Below are the ionisation energy, surface energy, band gap and mean nearest-neighbour distance of 18 films that contain chlorine. The calculations used PBE as implemented in Quantum ESPRESSO 7.5.

| crystal | crystal structure | film | ionisation energy (eV) | surface energy (J/m²) | band gap (eV) | mean nearest-neighbour distance (Å) |
|---|---|---|---|---|---|---|
| CsClO4(001) | F-43m | 16.2 Å | 6.996 | 0.052 | 5.256 | 1.790 |
| CuCl(10-10) | wurtzite | 16.6 Å | 5.152 | -0.130 | 0.911 | 2.292 |
| Ca2ClF3(11-20) | R3m | 5.9 Å | 6.557 | 0.496 | 4.991 | 2.293 |
| YClO(100) | P4/nmm | 7.8 Å | 6.197 | 0.630 | 4.429 | 2.409 |
| Cu2ICl(010) | Pmc2_1 | 21.0 Å | 4.765 | 0.042 | 0.809 | 2.426 |
| GaAgSbCl(11-20) | R3m | 6.5 Å | 5.298 | 0.229 | 1.165 | 2.518 |
| LiAg3Cl4(100) | C2/m | 12.8 Å | 6.088 | 0.219 | 1.766 | 2.534 |
| CsGeCl3(11-20) | R3m | 3.9 Å | 5.877 | 0.078 | 3.524 | 2.599 |
| CaCdAsCl(11-20) | P-6m2 | 7.0 Å | 4.495 | 0.199 | 1.665 | 2.646 |
| CaCl2(010) | Pnnm | 13.0 Å | 7.857 | 0.234 | 5.297 | 2.714 |
| Cs6IClO2(11-20) | P-6m2 | 8.1 Å | 2.573 | 0.059 | 1.405 | 2.988 |
| CsK3Cl4(11-20) | R-3m | 9.2 Å | 5.725 | 0.214 | 4.292 | 3.120 |
| TlCl(001) | rock salt | 16.3 Å | 5.475 | 0.069 | 2.706 | 3.142 |
| BaCl2(111) | fluorite | 8.5 Å | 7.071 | 0.167 | 5.307 | 3.167 |
| CsTlICl(110) | P4mm | 10.5 Å | 5.028 | 0.070 | 2.921 | 3.213 |
| KCl(110) | CsCl type | 16.3 Å | 5.561 | 0.182 | 4.249 | 3.290 |
| Cs2BrCl(010) | C2/m | 5.1 Å | 5.479 | 0.143 | 4.096 | 3.358 |
| CsCl(110) | rock salt | 12.5 Å | 5.442 | 0.184 | 4.125 | 3.439 |

The band gap ranges from 0.809 eV for Cu2ICl(010) to 5.307 eV for BaCl2(111). Crystals with a larger band gap mostly have a higher ionisation energy as well.

CsCl(110) and LiAg3Cl4(100) run counter to this tendency. The band gap of CsCl(110) (4.125 eV) exceeds that of LiAg3Cl4(100) (1.766 eV), whereas the ionisation energy of CsCl(110) (5.442 eV) is lower than that of LiAg3Cl4(100) (6.088 eV). The 3 crystals that contain iodine have a mean band gap of 1.712 eV, the others a mean of 3.585 eV.